# Maximum shift of a host atom, defect formation energy and outward shift of the neighbours of point defects in crystals that contain titanium

The table below lists the maximum shift of a host atom, defect formation energy and outward shift of the neighbours of 12 point defects in crystals that contain titanium, and every value in it was calculated with PBEsol in VASP 6.6.1.

| crystal | crystal structure | defect | max. shift of a host atom (Å) | defect formation energy (eV) | mean outward shift of neighbours (Å) |
|---|---|---|---|---|---|
| ZrTiN2 | P4/mmm | Zr-on-Ti antisite, +1.5% biaxial strain in the (001) plane, cell of 32 atoms | 0.054 | −0.412 | 0.1 |
| TiSnO4 | Pmn2_1 | O vacancy (next to 2 Sn and 1 Ti), cell of 23 atoms | 0.185 | 3.867 | 0.0 |
| Ti3Zn2O8 | R-3m | Zn-on-Ti antisite, cell of 26 atoms | 0.185 | 8.306 | 0.1 |
| TiTa3Si8 | C222 | Ta vacancy (10-fold site), cell of 23 atoms | 0.200 | 3.178 | −0.1 |
| HfTi2 | P-3m1 | Ti vacancy (next to 3 Hf and 9 Ti), cell of 23 atoms | 0.115 | 2.107 | 0.0 |
| Ti3CN2 | P-3m1 | Ti vacancy (next to 6 N), cell of 23 atoms | 0.073 | 4.453 | 0.1 |
| CsTiF3 | cubic perovskite | Cs vacancy, cell of 39 atoms | 0.047 | 0.439 | 0.0 |
| Ti2AlCu | Pmmm | Ti-on-Cu antisite, cell of 32 atoms | 0.089 | 0.793 | 0.0 |
| HfTiO4 | P2_1 | O vacancy (site 1 of 4), cell of 23 atoms | 0.140 | 5.748 | 0.0 |
| Ti2AlC | P6_3/mmc | Ti-on-Al antisite, cell of 32 atoms | 0.033 | 1.286 | 0.0 |
| ZrTi3Si8 | C222 | Ti vacancy (10-fold site), cell of 35 atoms | 0.126 | 4.129 | 0.0 |
| Ti2NbAl5 | Pmm2 | Nb-on-Al antisite (site 2 of 5), cell of 32 atoms | 0.059 | 0.917 | 0.0 |

As a rule of thumb for this table, a larger maximum shift of a host atom mostly comes with a higher defect formation energy, even if not every pair of crystals follows it. An exception can be found in the Ta vacancy in TiTa3Si8 and the Ti vacancy in Ti3CN2. With 0.200 Å, the Ta vacancy in TiTa3Si8 has a larger maximum shift of a host atom than the Ti vacancy in Ti3CN2 with 0.073 Å, yet its defect formation energy (3.178 eV) is lower than the defect formation energy of the Ti vacancy in Ti3CN2 (4.453 eV). The mean maximum shift of a host atom is 0.170 Å for the 3 crystals that contain oxygen and 0.088 Å for the crystals that remain.